This table contains calculated values of maximum zone-centre phonon frequency without LO shift and formation energy for 7 crystals that contain phosphorus. All calculations were done in UPET 0.3.1 using PET-OMAD-S.

```
crystal    structure  max. phonon at Γ, no LO shift (cm⁻¹)  formation energy (eV/atom)
In6Sb5P        P-3m1                                   164                        0.01
SrHg2AsP        P4mm                                   267                       -0.29
YAg2PS4         C2/m                                   297                       -0.65
AlIn3Sb3P       Pmm2                                   315                       -0.09
LaIrP         I4_1md                                   337                       -1.19
BaCaPd4P4     I4/mmm                                   354                       -0.84
Ti4Sb2AsP       P2/m                                   415                       -0.78
```

For most crystals in the table, a higher maximum zone-centre phonon frequency without LO shift corresponds to a lower formation energy. This does not hold for Ti4Sb2AsP and LaIrP: Ti4Sb2AsP has the higher maximum zone-centre phonon frequency without LO shift of the two, 415 cm⁻¹ compared with 337 cm⁻¹, while its formation energy of -0.78 eV/atom is higher than the -1.19 eV/atom of LaIrP.